### Crystals of space group P-3m1: density and volume per atom

For 9 crystals of space group P-3m1 I ran PBE calculations in the unnamed plane-wave code. The table shows the resulting density and volume per atom. The mean atomic mass isn't a calculated result. It follows directly from the formula.

| crystal | mean atomic mass (u) | density (g/cm³) | volume per atom (Å³) |
|---|---|---|---|
| Hg | 201 | 10.178 | 32.73 |
| PtF2 | 78 | 11.715 | 11.01 |
| Y2TaN3 | 67 | 8.522 | 13.02 |
| ZnGa4O2 | 54 | 5.082 | 17.56 |
| Ga2O | 52 | 4.837 | 17.79 |
| V3Si2 | 42 | 4.655 | 14.91 |
| B2Cl3 | 26 | 2.317 | 18.34 |
| Mg8H | 22 | 1.764 | 20.44 |
| TiH5 | 9 | 1.482 | 9.88 |

I get the highest density for PtF2, 11.715 g/cm³, and the lowest density for TiH5, 1.482 g/cm³. Crystals with a higher mean atomic mass mostly have a higher density as well, though not in every case. One case that doesn't fit is Hg compared with PtF2. The mean atomic mass of Hg is 201 u and that of PtF2 is 78 u, but the density of Hg (10.178 g/cm³) is lower than the 11.715 g/cm³ of PtF2. I would explain the lower density of Hg by the space its atoms need. The volume per atom is 32.73 Å³, compared with 11.01 Å³ in PtF2, which outweighs the heavier atoms.